**Point defects in crystals that contain gallium, calculated maximum gap near the Fermi level and substitution energy**

The table lists the maximum gap near the Fermi level and substitution energy of 9 point defects in crystals that contain gallium, calculated with PBE in Quantum ESPRESSO.

```
crystal    crystal structure                                                               defect  max. gap near the Fermi level (eV)  substitution energy (eV)
GaAgSe2                I-42d                                           Pb-doped, cell of 32 atoms                                 0.2                     0.803
Ga2InAsP2              I-4m2                                           Ge-doped, cell of 30 atoms                                 0.5                     1.378
GaInP2                  P3m1                                           Zn-doped, cell of 36 atoms                                 0.5                     0.309
Ga3AlN4                 P3m1                                           As-doped, cell of 32 atoms                                 0.7                     3.449
GaN              zinc blende                                           As-doped, cell of 54 atoms                                 0.9                     3.070
GaInO3                   R32                                           Zn-doped, cell of 40 atoms                                 1.4                     1.981
GaAlN2                  C222  Pb-doped, −0.5% biaxial strain in the (110) plane, cell of 32 atoms                                 1.5                     6.307
Al5GaN6                   Cm                                            C-doped, cell of 36 atoms                                 2.7                     4.617
Al2GaN3                   Cm                                           Ge-doped, cell of 36 atoms                                 2.8                     2.699
```

The largest maximum gap near the Fermi level in the table belongs to Ge-doped Al2GaN3 (2.8 eV), the smallest to Pb-doped GaAgSe2 (0.2 eV). On the whole, sorting by substitution energy also sorts by maximum gap near the Fermi level, with some departures. Compare As-doped Ga3AlN4 with Zn-doped GaInO3: substitution energy 3.449 eV against 1.981 eV, maximum gap near the Fermi level 0.7 eV against 1.4 eV. The substitution energy of As-doped Ga3AlN4 is higher, yet its maximum gap near the Fermi level is smaller. The 4 crystals that contain aluminium have a mean maximum gap near the Fermi level of 1.9 eV, the others one of 0.7 eV.